Maximum atomic spin moment and degree of spin polarisation near the Fermi level, crystals of four elements

The maximum atomic spin moment and degree of spin polarisation near the Fermi level of 8 crystals of four elements were calculated with optB88-vdW, using SIESTA, and are given in the table. Relaxation of the structures was done earlier, with PBEsol. The mean atomic mass is fixed by the formula and is not a result of the runs.

| crystal | structure | max. spin moment of an atom (μB) | mean atomic mass (u) | degree of spin polarisation (%) |
|---|---|---|---|---|
| Mn2CdNi4Si | R-3m | 3.206 | 60.6 | 17.2 |
| Mn2Ni4AuSi | R-3m | 3.220 | 71.2 | 27.6 |
| Mn2Ni4HgSi | R-3m | 3.234 | 71.7 | 15.8 |
| MnFeCo3Pd3 | Amm2 | 3.348 | 75.9 | 59.4 |
| MnFeNi3Pd3 | Amm2 | 3.496 | 75.8 | 48.2 |
| TiNbCrN3 | P3m1 | 2.182 | 39.1 | 11.3 |
| MnNiPd2O4 | P2/m | 2.560 | 48.8 | 18.2 |
| FeRuBi2O6 | P4/mmm | 3.310 | 67.1 | 51.8 |

A larger maximum atomic spin moment generally goes with a higher degree of spin polarisation near the Fermi level here, though not in every case. Compare Mn2Ni4HgSi and MnNiPd2O4. Mn2Ni4HgSi has a larger maximum atomic spin moment (3.234 μB vs 2.560 μB), but its degree of spin polarisation near the Fermi level is lower: 15.8 % vs 18.2 %.